# Computed minimum direct gap and mean nearest-neighbour distance for sheets that contain antimony

Each of the 13 sheets that contain antimony in the table was calculated with LDA using CP2K, and the columns give their minimum direct gap and mean nearest-neighbour distance.

```
crystal,form,minimum direct gap (eV),mean nearest-neighbour distance (Å)
SbI3,3 layers,1.95,3.000
ScSbTe2S,single layer,1.16,2.770
SnBiSbS4,single layer,0.85,2.740
ScSbTeSe2,single layer,0.68,2.773
Ge2Sb2S5,single layer,0.62,2.640
Ge2Sb4Te7Se,single layer,0.62,2.895
ScSbTe2Se,2 layers,0.41,2.851
BiSbTe2S,2 layers,0.40,2.919
SbP,single layer,0.35,2.397
ScGeSbTe4,single layer,0.35,2.892
BiSbTe3,3 layers,0.32,3.044
Ga2BiSb3Te9,single layer,0.28,2.892
GeSb2Te3S,2 layers,0.17,2.857
```

The mean nearest-neighbour distance ranges from 2.397 Å for SbP to 3.044 Å for BiSbTe3. For these crystals, the minimum direct gap and the mean nearest-neighbour distance appear to be unrelated.